In this example, VASP 6.6.1 and DD-PBE0 were used to calculate the band gaps for 14 crystals of three elements, and the results are collected in the table below. For the geometry, the structures were taken as relaxed earlier with r2SCAN. The mean atomic mass in the table is not a calculated result. It follows directly from the chemical formula.

| crystal | structure | mean atomic mass (u) | band gap (eV) |
|---|---|---|---|
| Ba4ClF7 | Pm | 59.81 | 9.7 |
| CaWO4 | I4_1/a | 47.99 | 6.7 |
| Al4GaN5 | I-4 | 24.77 | 5.1 |
| GaAlN2 | Pmn2_1 | 31.18 | 4.7 |
| MgBeSe2 | P-4m2 | 47.81 | 4.0 |
| TiGeO4 | Cmmm | 30.75 | 2.8 |
| Al4GaP5 | I-4 | 33.25 | 2.3 |
| Al4GaAs5 | I-4 | 55.23 | 2.0 |
| GaAlAs2 | Pmn2_1 | 61.64 | 1.7 |
| Na2Ag7P3 | C2/m | 74.50 | 1.6 |
| Al4GaSb5 | I-4 | 78.65 | 1.5 |
| LaAlSe3 | R-3c | 80.56 | 1.1 |
| Ca2AuN | R3m | 72.78 | 1.1 |
| GaAlSb2 | Pmn2_1 | 85.06 | 0.9 |

Next, compare band gap and mean atomic mass. In this table, a larger band gap usually goes along with a lower mean atomic mass. Exceptions do occur, such as Ba4ClF7 compared with TiGeO4. With 9.7 eV against 2.8 eV, Ba4ClF7 has the larger band gap, but its mean atomic mass (59.81 u) is higher than that of TiGeO4 (30.75 u). A quick scan shows that the band gap ranges from 0.9 eV for GaAlSb2 up to 9.7 eV for Ba4ClF7. Consider the series Al4GaN5 5.1 eV, Al4GaP5 2.3 eV, Al4GaAs5 2.0 eV, Al4GaSb5 1.5 eV. From one crystal to the next, a single element is replaced by the one below it in the same group, and each time the band gap decreases.